The band gaps of 10 crystals that contain calcium were calculated with rSCAN, using Quantum ESPRESSO 7.5, and are collected in the table. Before these calculations, the structures were relaxed with PBE. The mean atomic mass column is obtained from the formula, not from the calculations.

| crystal | mean atomic mass (u) | band gap (eV) |
|---|---|---|
| Ba3CaMn4O12 (P-3m1) | 43 | 1.13 |
| SrCa2MgSi2 (Pmc2_1) | 41 | 0.35 |
| Ca3PI3 (Pm-3m) | 76 | 1.78 |
| BaCaNb2O6 (P4/mmm) | 46 | 0.00 |
| CaMgF4 (P4/mmm) | 23 | 6.89 |
| Na2CaOF2 (P4/mmm) | 23 | 2.50 |
| Ca3PCl3 (Pm-3m) | 37 | 2.25 |
| BaCaTi2O6 (Pmm2) | 37 | 2.56 |
| CaF2 (fluorite) | 26 | 7.71 |
| CaTi4S8 (R-3m) | 38 | 0.00 |

Averaged over the 3 crystals that contain fluorine, the band gap is 5.70 eV, against 1.15 eV for the rest. The band gap tends to fall as the mean atomic mass rises. The tendency does not hold for Ca3PI3 and CaTi4S8. Although Ca3PI3 has the higher mean atomic mass of the two (76 u, 38 u), its band gap of 1.78 eV is larger than the 0.00 eV of CaTi4S8.